Calculations with LDA in VASP 6.6.1 give the volume per atom and formation energy of the 17 crystals of two elements listed here. The mean atomic mass follows from the formula alone and does not come from the calculations.

| crystal | structure | volume per atom (Å³) | mean atomic mass (u) | formation energy (eV/atom) |
|---|---|---|---|---|
| Si5Sn | C2/m | 21.81 | 43.19 | 0.0924 |
| Si9Ge | R3m | 20.02 | 32.54 | 0.0054 |
| SiGe | zinc blende | 20.85 | 50.36 | 0.0229 |
| Ag2Se | antifluorite | 20.02 | 98.24 | 0.0449 |
| GdAg | CsCl type | 22.66 | 132.56 | −0.3166 |
| Mg2Al5 | C2/m | 17.41 | 26.22 | 0.0160 |
| Cu3Ge | P6_3/mmc | 11.92 | 65.82 | −0.0263 |
| RhSb3 | Im-3 | 24.34 | 117.05 | −0.4180 |
| Nb2S5 | Cmmm | 23.39 | 49.44 | −0.7303 |
| Ta3Ga2 | P4/mbm | 15.88 | 136.46 | −0.3387 |
| TiCu | WC type | 13.22 | 55.71 | 0.0811 |
| LiZn | P4/mmm | 13.14 | 36.16 | −0.1532 |
| Be3Cu | C2/m | 8.39 | 22.65 | −0.0671 |
| Si5Sn | P3m1 | 21.96 | 43.19 | 0.1074 |
| Co5Mo3 | R32 | 11.77 | 72.81 | 0.0368 |
| Si11C | R3 | 17.75 | 26.75 | 0.0901 |
| Mg2Sb | antifluorite | 26.08 | 56.79 | −0.1679 |

The largest volume per atom in the table belongs to Mg2Sb (26.08 Å³), the smallest to Be3Cu (8.39 Å³). The volume per atom does not follow the mean atomic mass in any clear way for these crystals. Grouping the table shows a mean volume per atom of 11.18 Å³ among the 3 crystals that contain copper and of 19.79 Å³ among the remainder.